Calculated minimum direct gap and volume per atom are given for 12 crystals that contain nitrogen. The calculations were done with TM in VASP. The mean atomic mass is not a result of the calculations. It follows from the formula.

| crystal | structure | mean atomic mass (u) | minimum direct gap (eV) | volume per atom (Å³) |
|---|---|---|---|---|
| ScIn5N6 | P3m1 | 58.59 | 0.26 | 15.431 |
| NbCuN2 | R-3m | 46.12 | 0.61 | 12.297 |
| YSc2InN4 | Cmmm | 43.71 | 0.83 | 12.579 |
| Ti2N2O | I4/mmm | 27.95 | 1.14 | 14.291 |
| ScIn2N3 | Immm | 52.77 | 1.35 | 12.297 |
| GaN | wurtzite | 41.87 | 1.88 | 11.444 |
| ScGa5N6 | P3m1 | 39.80 | 1.96 | 12.002 |
| MgHfN2 | R-3m | 57.70 | 2.38 | 11.071 |
| AlGa2N3 | Imm2 | 34.74 | 2.45 | 11.099 |
| AlB2N3 | Imm2 | 15.10 | 3.26 | 7.243 |
| MgCN2 | R-3m | 16.08 | 4.67 | 10.733 |
| Si2N2O | Cmc2_1 | 20.04 | 5.08 | 11.827 |

The minimum direct gap and the volume per atom tend to move in opposite directions. A larger minimum direct gap is mostly found with a smaller volume per atom. One exception is Si2N2O compared with MgHfN2: Si2N2O has the larger minimum direct gap of the two (5.08 eV against 2.38 eV), yet its volume per atom is larger (11.827 Å³ against 11.071 Å³).

Of all entries, the minimum direct gap of Si2N2O is largest (5.08 eV). That of ScIn5N6 is smallest (0.26 eV). The crystals that contain indium number 3. A mean minimum direct gap of 0.81 eV is found for them, against 2.60 eV for the rest.